# Results for crystals of four elements: mean nearest-neighbour distance, formation energy and density

Listed below are 13 crystals of four elements with their mean nearest-neighbour distance, formation energy and density. All values were calculated with r2SCAN, using VASP.

| crystal | structure | mean nearest-neighbour distance (Å) | formation energy (eV/atom) | density (g/cm³) |
|---|---|---|---|---|
| WSi2GeO8 | P3 | 1.65 | -2.144 | 3.41 |
| Hf2InCuO6 | R3 | 2.04 | -2.751 | 8.45 |
| Ta2Nb3VN6 | P3 | 2.07 | -1.323 | 9.67 |
| Zr2Nb2CN3 | R-3m | 2.24 | -1.364 | 7.54 |
| Ni3PdSi3Ge | Pm | 2.31 | -0.415 | 7.01 |
| Hf2Ni8As3P | Amm2 | 2.34 | -0.593 | 10.08 |
| Nb2Ge2SnC | I-4m2 | 2.36 | 0.223 | 6.25 |
| MgZn4Hg3S8 | R3m | 2.38 | -0.738 | 5.34 |
| CoPd2W2Si4 | P3m1 | 2.39 | 0.169 | 9.17 |
| Ga5SbAs2P2 | R3m | 2.42 | -0.387 | 4.95 |
| AlTlAsP | P3m1 | 2.49 | -0.226 | 5.61 |
| AuPd2SnSb | P3m1 | 2.72 | -0.287 | 10.87 |
| SnPbSeS | Pmm2 | 2.86 | -0.550 | 6.58 |

As a rule, though with exceptions, a crystal with a larger mean nearest-neighbour distance here also has a higher formation energy. SnPbSeS and Nb2Ge2SnC are an exception. The mean nearest-neighbour distance of SnPbSeS, 2.86 Å, exceeds that of Nb2Ge2SnC, 2.36 Å, yet the formation energy of SnPbSeS is lower: -0.550 eV/atom against 0.223 eV/atom.

The formation energy ranges from -2.751 eV/atom for Hf2InCuO6 to 0.223 eV/atom for Nb2Ge2SnC. For Hf2InCuO6 and Ta2Nb3VN6 the mean nearest-neighbour distance is nearly equal, 2.04 Å against 2.07 Å, whilst the formation energy is -2.751 eV/atom against -1.323 eV/atom.